**Computed effective electron mass and volume per atom for crystals of space group Imm2**

Using the unnamed code at the r2SCAN+D3(BJ)-ATM level, I obtained the effective electron mass and volume per atom of 9 crystals of space group Imm2, as listed below.

```
crystal       electron mass (mₑ)  volume per atom (Å³)
Ga5SbAs4                   0.046                  23.6
Mg2Zn2CdTe5                0.151                  31.5
Mg2Zn2CdSe5                0.164                  25.0
MgZn4O5                    0.236                  11.7
Mg2Zn2CdS5                 0.237                  21.6
Mg2Zn2CdO5                 0.278                  12.5
Mg2Zn2SiSnO8               0.309                  10.4
HfSiGeSnO8                 0.328                  10.4
YScInN3                    0.422                  12.8
```

Although MgZn4O5 and Mg2Zn2CdS5 have nearly equal effective electron masses, 0.236 mₑ and 0.237 mₑ, their volumes per atom of 11.7 Å³ and 21.6 Å³ are clearly different. In most cases, the crystal with the larger effective electron mass has the smaller volume per atom. I note an exception in YScInN3 and MgZn4O5: YScInN3 has the larger effective electron mass (0.422 mₑ, against 0.236 mₑ for MgZn4O5), while its volume per atom of 12.8 Å³ is larger than the 11.7 Å³ of MgZn4O5. The 4 crystals that contain oxygen have a mean volume per atom of 11.2 Å³. For the others the mean is 22.9 Å³.